Below you'll find bulk modulus and Fermi velocity for 11 crystals that contain copper. These are calculated values. I used Quantum ESPRESSO with PBEsol.

| crystal | structure | bulk modulus (GPa) | mean Fermi velocity (×10⁵ m/s) |
|---|---|---|---|
| CuRu | P4/mmm | 242.92 | 3.9 |
| CuW | P4/nmm | 234.02 | 4.0 |
| Al2CuIr | P4/mmm | 181.87 | 7.2 |
| AlCuIr | half-Heusler | 173.28 | 5.0 |
| Al2CuRh | Heusler | 171.78 | 8.6 |
| TiTaCu2 | Pmmm | 170.79 | 4.0 |
| TiZnCu2 | Heusler | 151.72 | 4.5 |
| Cu3Sn | Cu3Au type | 131.23 | 10.8 |
| AlCuAg | P3m1 | 122.96 | 8.9 |
| AlCuGe | half-Heusler | 93.29 | 7.6 |
| Li2CuSn | F-43m | 59.15 | 10.1 |

Of all these crystals, Cu3Sn has the highest Fermi velocity and CuRu the lowest. The values are 10.8 ×10⁵ m/s and 3.9 ×10⁵ m/s. There is a rough inverse trend. A higher Fermi velocity mostly comes with a lower bulk modulus. The trend breaks for Al2CuIr and TiTaCu2. Their Fermi velocities are 7.2 ×10⁵ m/s and 4.0 ×10⁵ m/s, their bulk moduli 181.87 GPa and 170.79 GPa. So Al2CuIr has the higher Fermi velocity but a higher bulk modulus.